Point defects in crystals that contain oxygen: maximum atomic spin moment and outward shift of the neighbours

For 6 point defects in crystals that contain oxygen, the table gives maximum atomic spin moment and outward shift of the neighbours. Everything in it was computed with PBEsol in Quantum ESPRESSO.

| crystal | crystal structure | defect | max. spin moment of an atom (μB) | mean outward shift of neighbours (Å) |
|---|---|---|---|---|
| SnO2 | rutile | Sn vacancy, cell of 23 atoms | 0.611 | 0.085 |
| BaZrO3 | cubic perovskite | Ba vacancy, cell of 34 atoms | 0.120 | 0.125 |
| SrTiO3 | Amm2 | Ti vacancy, cell of 29 atoms | 0.414 | 0.094 |
| NaHO | P2_1/m | H vacancy, cell of 23 atoms | 0.711 | -0.204 |
| Zn2Al3GaO8 | R-3m | Zn vacancy, cell of 27 atoms | 0.397 | 0.085 |
| Al3InO6 | R3 | Al vacancy (site 1 of 3), cell of 39 atoms | 0.334 | 0.200 |

The maximum atomic spin moment and the outward shift of the neighbours tend to move in opposite directions here. Where the maximum atomic spin moment is larger, the outward shift of the neighbours is usually smaller. A case that breaks the pattern is the Ti vacancy in SrTiO3. Its maximum atomic spin moment is larger than that of the Zn vacancy in Zn2Al3GaO8 (0.414 μB vs. 0.397 μB), and still its outward shift of the neighbours is larger, 0.094 Å against 0.085 Å for the Zn vacancy in Zn2Al3GaO8. At the top end for maximum atomic spin moment is the H vacancy in NaHO with 0.711 μB. At the bottom is the Ba vacancy in BaZrO3 with 0.120 μB.